**Formation energy, minimum optical phonon frequency and maximum zone-centre phonon frequency without LO shift of crystals that contain titanium**

For 16 crystals that contain titanium, formation energy, minimum optical phonon frequency and maximum zone-centre phonon frequency without LO shift were computed. The method was PBEsol, and the program was VASP 6.6.1. The table shows the results.

| crystal | structure | formation energy (eV/atom) | min. optical phonon at Γ (cm⁻¹) | max. phonon at Γ, no LO shift (cm⁻¹) |
|---|---|---|---|---|
| Ca3ZrTi2O9 | P-3m1 | −3.22 | −191.69 | 901 |
| SrMgTi2O6 | P4mm | −3.05 | 126.19 | 798 |
| KScTi2O6 | I-42m | −2.99 | −219.70 | 792 |
| HfTiSn2O6 | I4mm | −2.48 | −80.13 | 817 |
| NaTi2BiO6 | C2/m | −2.48 | −31.80 | 846 |
| TiSiSn2O8 | I-4m2 | −2.20 | 73.76 | 918 |
| BaTiS3 | R3m | −1.69 | 77.36 | 346 |
| ZrTiSi2 | Pmn2_1 | −0.92 | 159.89 | 435 |
| TiTa3C4 | P4/mmm | −0.77 | 114.97 | 696 |
| HfTiSi | P6_3/mmc | −0.63 | 112.43 | 350 |
| Ti3TaC2 | P6_3/mmc | −0.62 | 19.68 | 676 |
| Ti3TlC | Pm-3m | −0.54 | 143.17 | 652 |
| TiRh7 | Fm-3m | −0.34 | 123.25 | 267 |
| TiCo6W | P-6m2 | −0.23 | 132.25 | 318 |
| TiNi2B | Heusler | −0.20 | 118.80 | 317 |
| Ti2CuAg | P4mm | −0.09 | 153.18 | 303 |

Where the formation energy is higher, the maximum zone-centre phonon frequency without LO shift is mostly lower. TiSiSn2O8 and SrMgTi2O6 break the trend. The formation energy is higher for TiSiSn2O8 (−2.20 eV/atom) than for SrMgTi2O6 (−3.05 eV/atom). The maximum zone-centre phonon frequency without LO shift is higher for TiSiSn2O8 (918 cm⁻¹) than for SrMgTi2O6 (798 cm⁻¹). For HfTiSi and Ti3TaC2, the formation energy is close: −0.63 eV/atom and −0.62 eV/atom. The maximum zone-centre phonon frequency without LO shift, however, is 350 cm⁻¹ for HfTiSi and 676 cm⁻¹ for Ti3TaC2. The formation energy is highest for Ti2CuAg (−0.09 eV/atom) and lowest for Ca3ZrTi2O9 (−3.22 eV/atom).

Note on the table: a negative phonon frequency denotes an imaginary frequency. Such a mode indicates that this form of the structure is not stable.